Table of work function and surface energy for films that contain palladium

The following table covers 6 films that contain palladium. The work function and surface energy given there were calculated in the unnamed code with r2SCAN+D3(BJ)-ATM.

| crystal | crystal structure | film | work function (eV) | surface energy (J/m²) |
|---|---|---|---|---|
| CuPd3Sn4(10-10) | P-3m1 | 3.6 Å | 4.5 | 1.07 |
| PdGe(001) | Pnma | 6.2 Å | 4.4 | 1.51 |
| Pd4Mo(10-11) | R-3m | 9.5 Å | 4.7 | 2.20 |
| PdPt(101) | P4/mmm | 11.2 Å | 5.5 | 1.88 |
| PdPt2(110) | I4/mmm | 5.9 Å | 5.5 | 2.23 |
| ZrPd7As2(100) | I4/mmm | 4.0 Å | 4.6 | 1.58 |

The surface energy and the work function tend to rise together: crystals with a higher surface energy mostly show a larger work function. This does not hold for PdGe(001) and CuPd3Sn4(10-10). The surface energy of PdGe(001) is higher, at 1.51 J/m² against 1.07 J/m², but its work function is smaller, at 4.4 eV against 4.5 eV.